Each row of the table is one of 9 crystals that contain magnesium, and the columns give the refractive index at 589 nm and extinction coefficient at 589 nm. These values were obtained by calculation with WC in Elk. The geometry of each crystal comes from an earlier relaxation with HSE06, a separate method.

| crystal | refractive index at 589 nm | extinction coefficient at 589 nm |
|---|---|---|
| Mg2ZnAs2 (P3m1) | 4.653 | 1.12 |
| Mg4ZnHgAs4 (P3m1) | 4.492 | 1.57 |
| MgSiAs2 (I-42d) | 4.458 | 0.32 |
| Mg2SiSnAs4 (I-4) | 4.330 | 1.46 |
| MgAs2P2 (P2_1/c) | 4.132 | 0.83 |
| MgP4 (P2_1/c) | 3.968 | 0.48 |
| Mg3ZnSe2S2 (Cmm2) | 2.533 | 0.00 |
| Mg3ZnS4 (P-43m) | 2.371 | 0.00 |
| MgO (rock salt) | 1.808 | 0.00 |

A mean extinction coefficient at 589 nm of 1.06 for the 5 crystals that contain arsenic stands against 0.12 for all the others. In this table, extinction coefficient at 589 nm and refractive index at 589 nm tend to move in the same direction, with a higher extinction coefficient at 589 nm in most cases pairing with a higher refractive index at 589 nm. MgAs2P2 and MgSiAs2 run against this tendency. MgAs2P2 has the higher extinction coefficient at 589 nm of the two (0.83 and 0.32), while its refractive index at 589 nm is lower (4.132 and 4.458).